The table below lists the product of resistivity and mean free path, mean nearest-neighbour distance and density of states near the Fermi level of 8 crystals of the CsCl type, all calculated with RPBE in VASP.

```json
[
  {"crystal": "LaZn", "resistivity × mean free path (×10⁻¹⁶ Ω m²)": 12.47, "mean nearest-neighbour distance (Å)": 3.30, "DOS within 0.2 eV of the Fermi level (states/eV per atom)": 1.1},
  {"crystal": "YZn", "resistivity × mean free path (×10⁻¹⁶ Ω m²)": 11.68, "mean nearest-neighbour distance (Å)": 3.14, "DOS within 0.2 eV of the Fermi level (states/eV per atom)": 1.1},
  {"crystal": "AlRu", "resistivity × mean free path (×10⁻¹⁶ Ω m²)": 5.68, "mean nearest-neighbour distance (Å)": 2.61, "DOS within 0.2 eV of the Fermi level (states/eV per atom)": 0.8},
  {"crystal": "CoB", "resistivity × mean free path (×10⁻¹⁶ Ω m²)": 11.39, "mean nearest-neighbour distance (Å)": 2.16, "DOS within 0.2 eV of the Fermi level (states/eV per atom)": 0.5},
  {"crystal": "AlCo", "resistivity × mean free path (×10⁻¹⁶ Ω m²)": 17.47, "mean nearest-neighbour distance (Å)": 2.49, "DOS within 0.2 eV of the Fermi level (states/eV per atom)": 0.4},
  {"crystal": "ZrRu", "resistivity × mean free path (×10⁻¹⁶ Ω m²)": 17.99, "mean nearest-neighbour distance (Å)": 2.85, "DOS within 0.2 eV of the Fermi level (states/eV per atom)": 0.3},
  {"crystal": "TiRu", "resistivity × mean free path (×10⁻¹⁶ Ω m²)": 16.28, "mean nearest-neighbour distance (Å)": 2.68, "DOS within 0.2 eV of the Fermi level (states/eV per atom)": 0.3},
  {"crystal": "ZrOs", "resistivity × mean free path (×10⁻¹⁶ Ω m²)": 19.31, "mean nearest-neighbour distance (Å)": 2.86, "DOS within 0.2 eV of the Fermi level (states/eV per atom)": 0.2}
]
```

- Among all entries, the largest product of resistivity and mean free path is found for ZrOs and the smallest product of resistivity and mean free path for AlRu, with values of 19.31 ×10⁻¹⁶ Ω m² and 5.68 ×10⁻¹⁶ Ω m² respectively.
- Sorting the crystals by product of resistivity and mean free path reveals a general tendency for the density of states near the Fermi level to be lower where the product of resistivity and mean free path is larger.
- Comparing LaZn with CoB shows a departure from the tendency: LaZn has the larger product of resistivity and mean free path (12.47 ×10⁻¹⁶ Ω m² versus 11.39 ×10⁻¹⁶ Ω m²) but the higher density of states near the Fermi level (1.1 states/eV per atom versus 0.5 states/eV per atom).